We report the electron affinity and minimum direct gap of 9 films that contain sulfur. The values were obtained from PBEsol calculations in GPAW 26.7.0.

\begin{tabular}{lrrrr}
\hline
crystal & crystal structure & film & electron affinity (eV) & minimum direct gap (eV) \\
\hline
ZrS2(001) & P2\_1/c & 12.4 Å & 4.470 & 1.1 \\
BaZrS3(001) & Pnma & 6.9 Å & 4.403 & 1.6 \\
Si2SO3(0001) & – & 7 Å, S at the surface & 4.277 & 2.9 \\
LiScS2(11-20) & P-6m2 & 17.4 Å & 3.906 & 1.1 \\
Mg2ZnS3(11-20) & P-3m1 & 3.6 Å & 3.534 & 2.0 \\
Mg3TeSeS(100) & Imm2 & 10.7 Å & 3.458 & 2.1 \\
MgS(110) & rock salt & 14.6 Å & 3.305 & 1.8 \\
Pb2TeS(010) & C2/m & 4.4 Å & 3.213 & 1.7 \\
LiCuS(101) & P4\_2/mmc & 9.5 Å & 2.639 & 0.8 \\
\hline
\end{tabular}

Of all crystals listed, ZrS2(001) has the largest electron affinity (4.470 eV), while LiCuS(101) has the smallest electron affinity (2.639 eV). In this table, the electron affinity and the minimum direct gap show no clear relation.